The Young's modulus, lattice parameter a and elastic constant C33 in this table rest on calculations with PET-OMat-S in UPET and cover 8 crystals of space group I-42d that contain phosphorus.

```
crystal  Young's modulus (GPa)  a (Å)  C33 (GPa)
In2AsP                    73.3   6.07         78
CdSnP2                    75.0   5.98         79
MgGeP2                    84.9   5.79         80
CuPbP2                    48.1   5.62         79
ZnGeP2                   123.0   5.50        121
CuGeP2                    58.1   5.39        103
CuSiP2                    41.4   5.32        110
AgPN2                    213.3   4.91        243
```

A higher elastic constant C33 generally goes along with a smaller lattice parameter a in this table, although the trend is not strict. MgGeP2 runs against this trend. Its elastic constant C33 is higher than that of CuPbP2 (80 GPa against 79 GPa), yet its lattice parameter a is larger (5.79 Å against 5.62 Å). In2AsP shows the largest lattice parameter a in the table, at 6.07 Å, while AgPN2 shows the smallest lattice parameter a, at 4.91 Å.